The table below lists the volumes per atom of 9 crystals of three elements, as I calculated them with BLYP+D3 in SIESTA. The column with the mean atomic mass is taken from the formula, not from the calculations.

| crystal | structure | mean atomic mass (u) | volume per atom (Å³) |
|---|---|---|---|
| Sr2I3Br | P3m1 | 106 | 43.535 |
| AlIn3Sb4 | Cm | 107 | 35.470 |
| Al3Sb2As | P3m1 | 67 | 28.498 |
| MgCd5S6 | P3m1 | 65 | 25.269 |
| ZnCdCl4 | C2/m | 53 | 23.082 |
| Ba4ClF7 | Pm | 60 | 21.248 |
| Zn5TeC2 | P-62m | 60 | 16.886 |
| AlIn3N4 | Cm | 53 | 14.823 |
| Si2GeO6 | C2 | 25 | 12.680 |

I find that a larger volume per atom usually goes with a higher mean atomic mass here. One deviation concerns ZnCdCl4 and Zn5TeC2: with 23.082 Å³ against 16.886 Å³, ZnCdCl4 has the larger volume per atom, yet its mean atomic mass, 53 u, is lower than the 60 u of Zn5TeC2. No crystal here has a volume per atom above that of Sr2I3Br (43.535 Å³) or below that of Si2GeO6 (12.680 Å³).